Using VASP with PBE, change in volume per atom and distance to the site's neighbours were calculated for 11 point defects in crystals that contain indium. The table gives the results.

| crystal | crystal structure | defect | change in volume (%) | mean distance to neighbours (Å) |
|---|---|---|---|---|
| In5Sb2As3 | Cm | 6.67% Hg | -0.14 | 2.70 |
| AlGaIn4P6 | Pm | C-doped, cell of 24 atoms | -3.89 | 2.17 |
| AlGaInBP4 | Pm | Sn-doped, cell of 32 atoms | -0.21 | 2.49 |
| Ga2InN3 | P-3m1 | Cd-doped, cell of 24 atoms | 0.40 | 2.37 |
| InB2P3 | R3 | 25% Sn | 11.10 | 2.68 |
| Al2GaInSb2As2 | Pm | Pb-doped, +1.2% biaxial strain in the (001) plane, cell of 32 atoms | 0.77 | 2.89 |
| Y6ScInN8 | C2/m | Ba-doped, cell of 32 atoms | 2.93 | 2.62 |
| In6Sb5P | P-3m1 | 20% Sn | 0.40 | 3.14 |
| GaIn3N4 | P-43m | Zn-doped, cell of 32 atoms | 0.42 | 2.08 |
| Al5InAs6 | P-3m1 | Ge-doped, cell of 36 atoms | 0.37 | 2.71 |
| Ca2InN | Cmcm | 12.5% C | 1.03 | 2.52 |

For these entries, change in volume per atom and distance to the site's neighbours appear unrelated. Of all entries, InB2P3 with 25% Sn has the largest change in volume per atom (11.10 %) and C-doped AlGaIn4P6 the smallest (-3.89 %).